A table of formation energy, Poisson's ratio and volume per atom for crystals of space group I4_1md

The table lists the formation energy, Poisson's ratio and volume per atom of 10 crystals of space group I4_1md. All values were calculated with PBEsol in VASP 6.6.1.

```
crystal  formation energy (eV/atom)  Poisson's ratio  volume per atom (Å³)
IrSnO4                        -1.26             0.34                11.446
TiMoC                         -0.45             0.33                12.629
MgZnF4                        -2.93             0.33                11.282
HfTiO4                        -3.37             0.30                11.346
TiWN                          -0.91             0.29                11.747
TaAs                          -0.60             0.29                17.083
RuSiO4                        -1.91             0.28                 9.079
NbS                           -1.10             0.28                15.130
SiGeO4                        -2.28             0.24                 8.634
LaAlGe                        -0.74             0.23                22.804
```

The volume per atom does not follow the Poisson's ratio in any clear way here. The highest Poisson's ratio in the table belongs to IrSnO4 (0.34). The lowest Poisson's ratio belongs to LaAlGe (0.23).